**Calculated band gap and effective electron mass for crystals of three elements**

For 7 crystals of three elements, the table reports the band gap and effective electron mass. These are calculated values: VASP 6.6.1 was used with PBE+rVV10L throughout. Before these calculations, all structures were relaxed with a different method, rev-vdW-DF2. The column with the mean atomic mass is derived from the formula of each crystal rather than calculated.

| crystal | band gap (eV) | electron mass (mₑ) | mean atomic mass (u) |
|---|---|---|---|
| PdBrCl (P2/c) | 0.43 | 0.69 | 73.9 |
| PdBrCl (Cc) | 0.59 | 0.66 | 73.9 |
| ZrHf2S6 (P-3m1) | 0.82 | 0.62 | 71.2 |
| ZrSn2S6 (P-3m1) | 0.94 | 0.61 | 57.9 |
| SnPbI4 (P2/m) | 1.87 | 0.31 | 138.9 |
| SnPbBr4 (P2/m) | 1.94 | 0.39 | 107.6 |
| SnPbCl4 (P2/m) | 2.19 | 0.54 | 78.0 |

Of all crystals in the table, SnPbCl4 has the largest band gap (2.19 eV) and PdBrCl (P2/c) the smallest (0.43 eV). Crystals with a larger band gap mostly have a smaller effective electron mass, though not in every case. Not every pair follows the trend. SnPbCl4, whose band gap is larger than that of SnPbI4 (2.19 eV versus 1.87 eV), has an effective electron mass of 0.54 mₑ, which is larger than the 0.31 mₑ found for SnPbI4. The series SnPbCl4 2.19 eV, SnPbBr4 1.94 eV, SnPbI4 1.87 eV replaces one element by the next heavier member of its group each time. The band gap decreases at each step.